### Results for crystals that contain zinc: band gaps

The following table holds band gaps of 8 crystals that contain zinc, as computed with PBE in CP2K. We take structures that were relaxed beforehand with PBEsol, not with the method of these calculations. Unlike the other columns, the mean atomic mass is read off the formula rather than computed.

```
crystal,structure,band gap (eV),mean atomic mass (u)
MgZn2InPt2,Imm2,0.00,110.01
Zn4PbTe2Se3,R3m,0.00,96.08
ZnCrSe2,P3m1,0.00,68.83
MgZnHgSe3,P3m1,0.00,87.86
Zn6TeS5,P3m1,0.20,56.68
MgZn2CdO4,P3m1,0.44,41.43
ZnO,rock salt,0.89,40.69
ZnSiO3,Ibam,3.52,28.29
```

We see a general tendency for a larger band gap to go with a lower mean atomic mass.

Calculations of this kind leave open whether every crystal here can be made. Some of them exist only on paper.